# Density of states near the Fermi level, Fermi velocity, mean nearest-neighbour distance and density of crystals of three elements

In the following table, 17 crystals of three elements are compared by their density of states near the Fermi level, Fermi velocity, mean nearest-neighbour distance and density. These values come from calculations with LAK in VASP.

| crystal | structure | DOS within 0.2 eV of the Fermi level (states/eV per atom) | mean Fermi velocity (×10⁵ m/s) | mean nearest-neighbour distance (Å) | density (g/cm³) |
|---|---|---|---|---|---|
| TiVGe2 | R-3m | 0.77 | 2.63 | 2.5458 | 6.0 |
| FeNi2Pt | C2/m | 0.88 | 2.84 | 2.5658 | 11.8 |
| TiVSi2 | R-3m | 0.68 | 3.04 | 2.4814 | 4.1 |
| AlCoCu | half-Heusler | 0.85 | 3.07 | 2.4050 | 5.8 |
| Ca2GaSb | Amm2 | 0.52 | 3.61 | 3.0106 | 3.9 |
| MnNi2Pt | C2/m | 0.69 | 3.66 | 2.6229 | 11.3 |
| NiIrRu2 | P2/m | 1.23 | 3.92 | 2.6610 | 13.8 |
| ZrTiSi2 | P2/m | 0.47 | 3.93 | 2.6241 | 4.9 |
| Fe2IrSn | F-43m | 0.60 | 4.51 | 2.7028 | 11.5 |
| Zr2SiGe | Pmmm | 0.35 | 4.94 | 2.7632 | 6.1 |
| HfTaSi2 | R-3m | 0.48 | 5.22 | 2.6144 | 9.4 |
| Hf2SiGe | Pmmm | 0.39 | 5.58 | 2.7292 | 10.2 |
| Ti2CN | P4/mmm | 0.31 | 6.23 | 2.1575 | 5.0 |
| Hf2SiC | R-3m | 0.34 | 6.31 | 2.4201 | 10.5 |
| ZnAuAs | half-Heusler | 0.22 | 7.76 | 2.7113 | 9.1 |
| TaNbSi2 | Pmmm | 0.43 | 7.92 | 2.6062 | 8.6 |
| ZrHfN2 | P4/mmm | 0.31 | 10.00 | 2.2923 | 10.2 |

The density of states near the Fermi level ranges from 0.22 states/eV per atom for ZnAuAs up to 1.23 states/eV per atom for NiIrRu2. The Fermi velocity and the density of states near the Fermi level tend to move in opposite directions, so a higher Fermi velocity usually comes with a lower density of states near the Fermi level. NiIrRu2 and TiVSi2 go against this tendency. NiIrRu2 has the higher Fermi velocity of the two (3.92 ×10⁵ m/s against 3.04 ×10⁵ m/s), but its density of states near the Fermi level (1.23 states/eV per atom) is higher than that of TiVSi2 (0.68 states/eV per atom). Although the Fermi velocity of NiIrRu2 (3.92 ×10⁵ m/s) is almost equal to that of ZrTiSi2 (3.93 ×10⁵ m/s), the density of states near the Fermi level differs clearly: 1.23 states/eV per atom against 0.47 states/eV per atom.